**Calculated defect formation energy and outward shift of the neighbours of point defects in crystals that contain nitrogen**

This table holds the defect formation energy and outward shift of the neighbours for 10 point defects in crystals that contain nitrogen. None of it is measured: the numbers were computed with PET-OMat-S, using UPET.

| crystal | crystal structure | defect | defect formation energy (eV) | mean outward shift of neighbours (Å) |
|---|---|---|---|---|
| Al2GaInN4 | I-4 | Al vacancy (site 1 of 2), cell of 31 atoms | 9.075 | 0.27 |
| Sc2AlN3 | I4/mmm | Sc vacancy, cell of 29 atoms | 8.762 | 0.13 |
| Si3Ge3N8 | Cc | Ge vacancy (site 1 of 3), cell of 27 atoms | 7.788 | 0.33 |
| Si2Ge3SnN8 | Pm | N vacancy (site 3 of 8), cell of 41 atoms | 3.741 | 0.02 |
| Zr2Hf3N5 | R-3m | N vacancy (site 2 of 3), cell of 29 atoms | 3.402 | 0.06 |
| ScTiN2 | Pmmn | N vacancy (next to 4 Sc and 2 Ti), cell of 31 atoms | 3.398 | 0.07 |
| TaNbVN3 | Amm2 | V vacancy, cell of 29 atoms | 3.252 | 0.13 |
| HfTiVN3 | P3m1 | Hf vacancy, cell of 23 atoms | 2.497 | 0.06 |
| BC2N | Pmm2 | C-on-B antisite, cell of 32 atoms | 1.809 | -0.05 |
| ZrHf2CN2 | P3m1 | Hf-on-Zr antisite, cell of 24 atoms | -0.041 | -0.02 |

If you sort by defect formation energy, you will see the outward shift of the neighbours climb along with it for most of the crystals, though not for every one. For the N vacancy in Si2Ge3SnN8 and the V vacancy in TaNbVN3 the rule breaks down. The defect formation energy is 3.741 eV for the N vacancy in Si2Ge3SnN8 and 3.252 eV for the V vacancy in TaNbVN3, while the outward shift of the neighbours is 0.02 Å for the N vacancy in Si2Ge3SnN8 and 0.13 Å for the V vacancy in TaNbVN3, so the outward shift of the neighbours of the N vacancy in Si2Ge3SnN8 is smaller. The largest outward shift of the neighbours belongs to the Ge vacancy in Si3Ge3N8, with 0.33 Å, and the smallest outward shift of the neighbours to the C-on-B antisite in BC2N, with -0.05 Å.

The defect energies refer to neutral defects, with atoms exchanged with the pure elements.